**Volume per atom and band gap of crystals of space group P6_3mc that contain nitrogen from calculation**

The table below collects the calculated volume per atom and band gap of 10 crystals of space group P6_3mc that contain nitrogen, obtained with PBE in CP2K 2026.2. Mean atomic masses are taken from the formula rather than from the calculations.

```
crystal,volume per atom (Å³),band gap (eV),mean atomic mass (u)
Y2AlN3,15.9,1.749,41
AlNO4,15.0,4.092,17
ScAl2N3,11.9,3.213,23
Al2InN3,12.4,1.211,35
WN,10.1,0.000,99
LiCSN,21.4,4.378,16
AlIn2N3,14.4,0.386,50
Al2GaN3,11.0,3.074,28
MoN,10.1,0.000,55
Al2BN3,9.1,4.397,18
```

Broadly, the band gap and the mean atomic mass move in opposite directions, with some exceptions. One exception is Y2AlN3: its band gap is larger than that of Al2InN3 (1.749 eV against 1.211 eV), yet its mean atomic mass, 41 u, is higher than that of Al2InN3, 35 u. As a rule, PBE gives band gaps that are smaller than measured ones.